## Calculated volume per atom and lattice parameter c for crystals of space group P6_3mc that contain carbon

The numbers in this table are calculated, not measured: volume per atom and lattice parameter c for 8 crystals of space group P6_3mc that contain carbon, from PBEsol runs in SIESTA.

\begin{tabular}{lrr}
\hline
crystal & volume per atom (Å³) & c (Å) \\
\hline
TaSiC2 & 12.29 & 11.071 \\
AlGaCO & 10.68 & 10.061 \\
VSbC2 & 13.95 & 11.592 \\
AlInCO & 12.47 & 10.537 \\
ScAlCO & 11.55 & 10.170 \\
AlTlCO & 13.58 & 10.876 \\
ZrSiC2 & 13.29 & 11.258 \\
TiC & 11.59 & 8.578 \\
\hline
\end{tabular}

- The volume per atom runs from 10.68 Å³ for AlGaCO up to 13.95 Å³ for VSbC2.
- On the whole, crystals with a larger volume per atom also have a larger lattice parameter c, though not every pair follows this.
- AlInCO and TaSiC2 don't fit this. The volume per atom of AlInCO is larger (12.47 Å³ vs. 12.29 Å³), but its lattice parameter c of 10.537 Å is smaller than the 11.071 Å of TaSiC2.
- Down the group the volume per atom goes up step by step, as AlGaCO 10.68 Å³, AlInCO 12.47 Å³, AlTlCO 13.58 Å³ shows.